This table gives the formation energy and Debye temperature of 15 crystals that contain barium. The figures were calculated, using MACE-MPA-0 within MACE 0.3.16.

\begin{tabular}{lrrr}
\hline
crystal & structure & formation energy (eV/atom) & elastic Debye temperature (K) \\
\hline
Ba2HfTiO6 & P4/mmm & -3.3645 & 512.9 \\
Ba4HfTi2SnO12 & I4/mmm & -3.0672 & 510.3 \\
Ba2ZrTaO6 & P4/mmm & -3.1794 & 442.2 \\
Ba2ZrRuO6 & C2/m & -2.4724 & 414.6 \\
Ba2GePbO6 & P4/mmm & -2.0085 & 414.6 \\
Ba2NbPbO6 & P4/mmm & -2.4399 & 365.2 \\
BaSr3Cu4O8 & Cm & -1.8240 & 358.0 \\
BaSrCu2O4 & P-1 & -1.8002 & 349.8 \\
Ba3Nb2SnO9 & P-3m1 & -2.7078 & 334.6 \\
Ba3Zn3AsPTeO14 & P3 & -2.1959 & 333.6 \\
Ba4Si3GeO12 & P1 & -2.9524 & 324.1 \\
Ba2TaBiO6 & C2/m & -2.6954 & 301.7 \\
BaSrCd4As4 & P-3m1 & -0.6390 & 226.3 \\
BaSrMg4Bi4 & P-3m1 & -0.6000 & 193.1 \\
Ba3Zr2Te7 & I4/mmm & -1.2600 & 170.1 \\
\hline
\end{tabular}

The highest formation energy in the table belongs to BaSrMg4Bi4, at −0.6000 eV/atom, and the lowest to Ba2HfTiO6, at −3.3645 eV/atom. The formation energy and the Debye temperature tend to move in opposite directions: a higher formation energy mostly goes with a lower Debye temperature. Compare Ba2GePbO6 with Ba4Si3GeO12. The formation energy is −2.0085 eV/atom for Ba2GePbO6 and −2.9524 eV/atom for Ba4Si3GeO12, so Ba2GePbO6 has the higher formation energy, but its Debye temperature is higher: 414.6 K against 324.1 K. The tendency fails too for BaSr3Cu4O8 relative to Ba2TaBiO6. The formation energy of BaSr3Cu4O8 is higher (−1.8240 eV/atom and −2.6954 eV/atom respectively), but its Debye temperature is higher (358.0 K and 301.7 K respectively). Averaged over the 12 crystals that contain oxygen, the formation energy is −2.5590 eV/atom. For the remaining crystals it is −0.8330 eV/atom.